**Computed values: density and mean nearest-neighbour distance of crystals that contain antimony**

Below are the density and mean nearest-neighbour distance of 17 crystals that contain antimony. We calculated them with LDA, using CP2K. Mean atomic mass comes from the chemical formula alone. No calculation was needed for it.

| crystal | structure | density (g/cm³) | mean nearest-neighbour distance (Å) | mean atomic mass (u) |
|---|---|---|---|---|
| Sb2PCl | P3m1 | 5.233 | 2.738 | 77 |
| AlInSbN | Cm | 5.956 | 2.155 | 69 |
| Mg3Sb2 | Pn-3m | 3.658 | 2.857 | 63 |
| InGe2SbTe5 | P3m1 | 6.649 | 2.894 | 113 |
| ScGeSbTe4 | R3m | 6.238 | 2.870 | 107 |
| Sb2Te2Se | R3m | 6.566 | 2.946 | 116 |
| GeSnSb8Te14 | P2/m | 6.665 | 3.009 | 123 |
| Sb2TeS2 | R-3m | 5.708 | 2.776 | 87 |
| GaB3Sb2N2 | P3m1 | 6.308 | 1.941 | 47 |
| Ga4InSb5 | Cm | 5.732 | 2.635 | 100 |
| Ag2BiSbO6 | R3 | 7.865 | 2.090 | 64 |
| AlB2Sb3 | Cmcm | 5.699 | 2.306 | 69 |
| GaIn2Sb2As | I-4m2 | 5.762 | 2.640 | 103 |
| Bi3SbTe6 | R3m | 7.692 | 3.069 | 151 |
| VSbSe4 | P2/m | 6.134 | 2.510 | 81 |
| Ga3In3Sb2As4 | Cm | 5.669 | 2.523 | 91 |
| AlBSb2 | R3m | 5.132 | 2.363 | 70 |

Of all the crystals here, Bi3SbTe6 has the largest mean nearest-neighbour distance: 3.069 Å. At the other end sits GaB3Sb2N2, with 1.941 Å. Compare the mean nearest-neighbour distance with the mean atomic mass. In most cases the crystal whose mean nearest-neighbour distance is larger also has the higher mean atomic mass. Mg3Sb2 is an exception. Its mean nearest-neighbour distance is larger than that of VSbSe4 (2.857 Å against 2.510 Å). Yet its mean atomic mass is lower: 63 u against 81 u. Compare Mg3Sb2 and ScGeSbTe4. The mean nearest-neighbour distance is nearly equal, 2.857 Å against 2.870 Å, but the mean atomic mass is not: 63 u for Mg3Sb2, 107 u for ScGeSbTe4.

Calculations like these do not tell us whether every crystal here can be made. Some exist only on paper.